## Films with (110) faces and their minimum direct gap, electron affinity and ionisation energy

Each row of the table is one of 17 films with (110) faces. The columns give the minimum direct gap, electron affinity and ionisation energy from HSE06@PBE calculations. GPAW was used for all of them. Before these calculations, all structures had been relaxed with PBEsol.

```
crystal      crystal structure                     film  minimum direct gap (eV)  electron affinity (eV)  ionisation energy (eV)
CsCl(110)            CsCl type                   23.0 Å                      5.7                     0.7                   6.439
TaBO4(110)            I4_1/amd                    8.8 Å                      5.3                     3.9                   9.234
Li2S(110)         antifluorite                    8.0 Å                      4.5                     1.6                   6.077
NaI(110)                     –  11 Å, Na at the surface                      4.1                     2.1                   6.202
AlN(110)           zinc blende                    6.2 Å                      4.0                     3.0                   6.692
ZnS(110)           zinc blende                    5.7 Å                      3.6                     3.4                   6.810
MgSiN2(110)              I-42d                    4.9 Å                      3.5                     2.7                   5.930
SnC(110)           zinc blende          5.3 Å, H-capped                      3.3                     2.1                   5.155
GeS2(110)                I-42d                   13.8 Å                      3.1                     4.3                   7.407
SrSe(110)            rock salt                   11.0 Å                      2.6                     2.0                   4.629
AgCl(110)            rock salt                   21.2 Å                      2.5                     4.2                   6.572
BP(110)            zinc blende                    8.0 Å                      2.0                     4.7                   6.115
ZnSnP2(110)              I-42d                    8.0 Å                      1.8                     4.3                   5.595
InP(110)           zinc blende                   22.8 Å                      1.6                     4.0                   5.555
Pb2SeS(110)             P4/mmm                   12.0 Å                      1.4                     3.3                   4.627
InSb(110)                    –   9 Å, Sb at the surface                      1.3                     3.6                   4.774
HfC(110)           zinc blende                    7.1 Å                      1.1                     2.7                   3.727
```

A higher ionisation energy usually means a larger minimum direct gap in this table. The link is a tendency, not an exact one. Compare GeS2(110) with Li2S(110). The ionisation energy of GeS2(110) is higher, 7.407 eV against 6.077 eV. But the minimum direct gap of GeS2(110) is smaller, 3.1 eV against 4.5 eV. The highest ionisation energy in the table is that of TaBO4(110). The lowest is that of HfC(110).